**Crystals that contain tellurium: band gaps**

Here are 13 crystals that contain tellurium. We calculated their band gaps with GLLB-SC, using GPAW 26.7.0. Structures first, then these numbers. The structures were relaxed with PBE+D3(BJ). The mean atomic mass is just the formula, worked out. No calculation needed.

```
crystal            mean atomic mass (u)  band gap (eV)
W3MoTe2Se6 (Pm)                   114.7            1.2
WTeS (C2/m)                       114.5            1.1
Sb2As2Te5Se (Pm)                  111.0            0.4
Mo2Te3Se (P3m1)                   108.9            0.8
WMoTeSe3 (Pmc2_1)                 107.4            1.2
WMoTeSe3 (P3m1)                   107.4            1.0
MoTeSe (P-3m1)                    100.8            0.6
W2TeS3 (P3m1)                      98.6            0.7
W4TeS7 (P3m1)                      90.6            0.5
W4TeS7 (Cm)                        90.6            1.4
As2Te2S (C2/m)                     87.4            0.3
TeSeO6 (C2)                        37.8            4.0
Li2TeO3 (C2/c)                     31.6            5.4
```

What about the mean atomic mass and the band gap? In this table I don't see a clear link between them.